For 16 point defects in crystals that contain niobium, the table gives the outward shift of the neighbours and maximum shift of a host atom obtained from PBE+D3(BJ) calculations in GPAW.

```
crystal,crystal structure,defect,mean outward shift of neighbours (Å),max. shift of a host atom (Å)
NbW3S8,P-6m2,"S vacancy (site 2 of 4), cell of 35 atoms",0.0,0.028
NbMoSe4,P-6m2,"Nb-on-Mo antisite, cell of 24 atoms",0.0,0.030
NbW2MoS8,P-6m2,"S vacancy (site 3 of 4), cell of 35 atoms",0.0,0.033
NbMoSe3S,P3m1,"Nb vacancy, cell of 23 atoms",0.0,0.060
TaNbW2Se8,P-6m2,"W vacancy, cell of 35 atoms",0.0,0.064
NbWSe4,P-6m2,"Nb vacancy, cell of 23 atoms",0.0,0.065
NbMoSe2S2,P-6m2,"Nb vacancy, cell of 23 atoms",0.0,0.069
NbWMo2S8,P3m1,"S vacancy (site 6 of 8), cell of 35 atoms",0.0,0.083
TaNbSe3S,P3m1,"Nb vacancy, cell of 23 atoms",0.0,0.098
Nb3Cl8,P-3m1,"Cl vacancy (site 4 of 4), cell of 43 atoms",0.0,0.110
Nb2SeS3,P3m1,"Nb vacancy (next to 3 S and 3 Se), cell of 23 atoms",0.0,0.178
NbW2MoSe8,Pmm2,"Se-on-W antisite (site 1 of 2), cell of 24 atoms",0.1,0.183
NbSe2,P6_3/mmc,"Se vacancy, cell of 23 atoms",0.2,0.378
Nb2TeSe3,P3m1,"Se vacancy (site 1 of 3), +1% biaxial strain in the (0001) plane, cell of 23 atoms",0.2,0.476
Nb2TeSeS2,P3m1,"S vacancy (site 1 of 2), cell of 23 atoms",0.2,0.478
Ta3NbSe8,P-6m2,"Se vacancy (site 4 of 4), cell of 35 atoms",0.3,0.547
```

In general, a larger maximum shift of a host atom goes with a larger outward shift of the neighbours in this table. Averaged over the 6 crystals that contain tungsten, the maximum shift of a host atom comes to 0.076 Å. For the others the mean is 0.242 Å. Among these crystals, the Se vacancy in Ta3NbSe8 has the largest maximum shift of a host atom, at 0.547 Å, while the S vacancy in NbW3S8 has the smallest, at 0.028 Å.